### Crystals of three elements and their calculated formation energies

For 12 crystals of three elements, we calculated the formation energies with PBE, using VASP, and collect the results in the following table. Unlike the other columns, the mean atomic mass does not come from the calculations but simply from the formula.

| crystal | formation energy (eV/atom) | mean atomic mass (u) |
|---|---|---|
| Si8Ge7C (Pm) | 0.14 | 47 |
| CoPdSi (half-Heusler) | −0.39 | 64 |
| Cs3RbF4 (Cmmm) | −2.65 | 70 |
| HfNbC2 (C2/c) | −0.83 | 74 |
| CsTe2O6 (R-3m) | −1.20 | 54 |
| Ho2Mn3Si (Cmcm) | −0.21 | 87 |
| Na2TeO (P31m) | −0.92 | 47 |
| Y4MgNi (F-43m) | −0.21 | 73 |
| Al5Cu3Pt2 (P4/mmm) | −0.49 | 72 |
| SrAl9Ni2 (P6/mmm) | −0.36 | 37 |
| Hf3FeNi6 (P-1) | −0.43 | 94 |
| NaAg4Sb2 (R-3m) | −0.10 | 100 |

Among the crystals in the table, Si8Ge7C has the highest formation energy (0.14 eV/atom) and Cs3RbF4 has the lowest formation energy (−2.65 eV/atom). In this table, the formation energy and the mean atomic mass show no clear relation to each other. The 3 crystals that contain silicon have a mean formation energy of −0.15 eV/atom, compared with −0.80 eV/atom for the remaining crystals.